Calculations with PBE, run in PySCF, supplied the band gaps of the 6 crystals with the rock-salt structure that contain oxygen collected in the table below. These calculations started from structures already relaxed with PBEsol. The mean atomic mass shown alongside follows from the formula alone and is not a calculated result.

| crystal | mean atomic mass (u) | band gap (eV) |
|---|---|---|
| CeO | 78.1 | 0.000 |
| SrO | 51.8 | 3.370 |
| CdO | 64.2 | 0.000 |
| BaO | 76.7 | 1.902 |
| ZnO | 40.7 | 0.901 |
| MgO | 20.2 | 4.621 |

Close as CeO and BaO are in mean atomic mass (78.1 u and 76.7 u), they stand well apart in band gap: 0.000 eV for CeO, 1.902 eV for BaO. Broadly speaking, a higher mean atomic mass goes hand in hand with a smaller band gap in this table. SrO and ZnO go against the tendency: SrO has the higher mean atomic mass of the two (51.8 u against 40.7 u), while its band gap is larger (3.370 eV against 0.901 eV).

As a rule, PBE yields band gaps somewhat smaller than those obtained by measurement.